## Table of density, Debye temperature and bulk modulus for crystals of four elements

For 13 crystals of four elements, the table gives the density, Debye temperature and bulk modulus as calculated with PET-OMat-S in UPET 0.3.1.

| crystal | structure | density (g/cm³) | elastic Debye temperature (K) | bulk modulus (GPa) |
|---|---|---|---|---|
| Ti2NbAl12Mo | P4/mmm | 4.032 | 596.13 | 113.7 |
| ZrTaV2Si8 | C222 | 5.794 | 592.41 | 159.6 |
| MgMnW2O8 | P-1 | 6.729 | 444.00 | 128.6 |
| Si6GeSn2C3 | Cm | 4.039 | 430.69 | 87.5 |
| HfTi2MoO8 | P2 | 5.404 | 423.01 | 175.6 |
| GaCo4AuS8 | F-43m | 5.519 | 406.13 | 107.8 |
| ZnCd2C3N6 | C2/m | 4.443 | 347.71 | 90.1 |
| YRe2GeC | Cmcm | 11.124 | 315.21 | 190.1 |
| Zn2AlCuSe4 | I-42m | 4.873 | 283.90 | 59.7 |
| Mn2ZnCd3O6 | Cm | 5.528 | 282.96 | 99.5 |
| Sr4Ca4GeSn3 | Pm | 3.794 | 220.57 | 28.3 |
| Hg5TeSe3S | Imm2 | 7.448 | 146.38 | 40.0 |
| Cd3Hg3Te5Se | P3m1 | 6.445 | 144.51 | 34.1 |

The Debye temperature ranges from 144.51 K for Cd3Hg3Te5Se to 596.13 K for Ti2NbAl12Mo. On the whole, the crystals with the higher Debye temperature also have the higher bulk modulus.

The tendency fails for Ti2NbAl12Mo against YRe2GeC: the Debye temperature of Ti2NbAl12Mo is higher (596.13 K versus 315.21 K), and still its bulk modulus is lower (113.7 GPa versus 190.1 GPa). We find a further counterexample in MgMnW2O8 and HfTi2MoO8. The Debye temperature of MgMnW2O8 is higher (444.00 K compared with 423.01 K), but the bulk modulus of MgMnW2O8 is lower than that of HfTi2MoO8, at 128.6 GPa against 175.6 GPa.